We calculated the Fermi velocity and volume per atom of 18 crystals of space group P-6m2 using LDA as implemented in GPAW. The table below collects the values. The mean atomic mass in the table was not a result of the calculations. It followed directly from the chemical formula.

```
crystal	mean Fermi velocity (×10⁵ m/s)	mean atomic mass (u)	volume per atom (Å³)
MgSiN2	2.11	20.10	12.5
CrBC	3.60	24.94	7.0
ZnSiN2	5.34	30.37	11.1
TiAl2Ag	3.81	52.43	15.6
Al2CuAg	8.21	56.34	14.3
HfSiC2	4.74	57.65	12.6
TiVGe2	3.99	61.02	14.5
MgCuSe2	3.93	61.45	21.0
HfVN2	3.40	64.36	9.7
HfCrN2	1.68	64.62	9.6
WBC	5.12	68.89	8.8
HfMoN2	2.55	75.61	10.5
NbRuGe	5.78	88.87	14.8
HfWN2	2.89	97.59	10.5
BaAgAs	2.01	106.71	26.1
TaRuGe	5.95	118.22	14.7
BaAuAs	2.63	136.41	26.1
BaHgBi	3.63	182.30	33.6
```

At one end of the range was Al2CuAg, with a Fermi velocity of 8.21 ×10⁵ m/s. At the other was HfCrN2, with 1.68 ×10⁵ m/s. In this table, the Fermi velocity and the mean atomic mass showed no clear relation to each other.